The table below collects the density and formation energy for 15 crystals of two elements, computed with SCAN in VASP 6.6.1. As for the mean atomic mass, that's read straight off the formula rather than computed.

```
crystal,structure,density (g/cm³),mean atomic mass (u),formation energy (eV/atom)
TiO2,P4_2/nmc,4.525,26.62,-3.27
TiC,WC type,4.630,29.94,-0.29
Si3Ge,R3m,3.157,39.22,0.02
Si5Sn,I-4m2,3.237,43.19,0.12
SnS2,Fd-3m,4.293,60.94,-0.47
Ge9Pb,Imm2,5.832,86.09,0.07
Ge5Pb,P2_1,6.794,95.06,0.21
RhRu3,Cu3Au type,12.746,101.53,0.09
TaS,NiAs type,11.718,106.50,-0.71
Hf8C5,R-3m,12.729,114.46,-0.89
TlCl,CsCl type,7.142,119.91,-1.12
BiSb3,R-3m,7.542,143.56,0.02
PtTe,NiAs type,12.681,161.34,-0.30
Au3Sn,Fm-3m,15.695,177.41,0.01
TaIr3,Cu3Au type,22.023,189.40,-0.81
```

There's a trend here: go to a higher mean atomic mass and the density tends to be higher too. Not every pair fits. With 143.56 u, BiSb3 has a higher mean atomic mass than RhRu3 (101.53 u), and still its density of 7.542 g/cm³ is lower than that of RhRu3, 12.746 g/cm³. Look at the volumes per atom, 31.608 Å³ for BiSb3 and 13.227 Å³ for RhRu3. Density is mean atomic mass over that volume, so the extra room in BiSb3 outweighs its heavier atoms and makes it the less dense crystal. Of all the crystals here, TaIr3 gives the highest density, 22.023 g/cm³, and Si3Ge the lowest density, 3.157 g/cm³.